### Values of mean nearest-neighbour distance, density and band gap for crystals that contain sulfur

Calculations with revPBE, performed in Quantum ESPRESSO 7.5, provide the mean nearest-neighbour distance, density and band gap of the 7 crystals that contain sulfur shown below. The mean atomic mass is not a calculated result but follows directly from the chemical formula.

```
crystal	mean nearest-neighbour distance (Å)	mean atomic mass (u)	density (g/cm³)	band gap (eV)
CaMgS2 (R-3m)	2.722	32.1	2.5	2.91
NiS (NiAs type)	2.392	45.4	5.5	0.00
LuS (rock salt)	2.697	103.5	8.8	0.00
CaS (rock salt)	2.882	36.1	2.5	2.54
Mg2SeS (P3m1)	2.517	39.9	2.6	2.82
ZrS (rock salt)	2.624	61.6	5.7	0.00
SrS (rock salt)	3.056	59.8	3.5	2.69
```

Crystals with a higher density generally have a smaller band gap. Compared with CaS, Mg2SeS has a higher density (2.6 g/cm³ versus 2.5 g/cm³) but a larger band gap (2.82 eV versus 2.54 eV), contrary to the general pattern. In most cases, revPBE slightly overestimates volumes and therefore slightly underestimates densities.